# Crystals that contain cadmium: minimum direct gaps

Using PW91 in GPAW, I worked out the minimum direct gaps for 16 crystals that contain cadmium, and these calculated values make up the table below. The geometries come from an earlier relaxation with r2SCAN. Unlike the other columns, the mean atomic mass comes straight from the formula rather than from the calculations.

```
crystal             minimum direct gap (eV)  mean atomic mass (u)
KCdCO3F (P-6m2)                         2.0                 32.93
CaMg2CdO4 (Cm)                          2.0                 33.14
Mg2In2CdSiO8 (Cm)                       1.5                 39.05
CaMg2CdS4 (Cm)                          2.6                 41.17
MgZnCd4S6 (P3m1)                        1.4                 60.97
CdSnO2 (P2_1/m)                         1.1                 65.78
ZnCdHgS3 (Cm)                           0.7                 79.09
CaMg2CdTe4 (Cm)                         1.8                 88.94
Cd4TeSeS2 (Cm)                          0.4                 90.04
CdHgS2 (Pmn2_1)                         0.3                 94.28
Cd4Te3Se (P3m1)                         0.3                113.93
ZnCd3Te4 (Cm)                           0.7                114.13
CdTe (zinc blende)                      0.7                120.00
ZnCdHgTe3 (Cm)                          0.3                126.86
Cd2PbTe2Se (Imm2)                       1.1                127.70
Tl2CdGeTe4 (I-42m)                      0.5                138.03
```

- The data suggest that the minimum direct gap tends to decrease as the mean atomic mass increases, even if not every crystal follows this.
- Cd2PbTe2Se and Cd4TeSeS2 are a case where the tendency fails, since Cd2PbTe2Se has the higher mean atomic mass (127.70 u compared with 90.04 u) but a minimum direct gap that is larger (1.1 eV compared with 0.4 eV).
- With nearly equal mean atomic mass, 88.94 u for CaMg2CdTe4 and 90.04 u for Cd4TeSeS2, the two crystals still have a clearly different minimum direct gap, 1.8 eV and 0.4 eV.
- Taking the 3 crystals that contain calcium on their own gives a mean minimum direct gap of 2.1 eV, while the rest of the table averages 0.8 eV.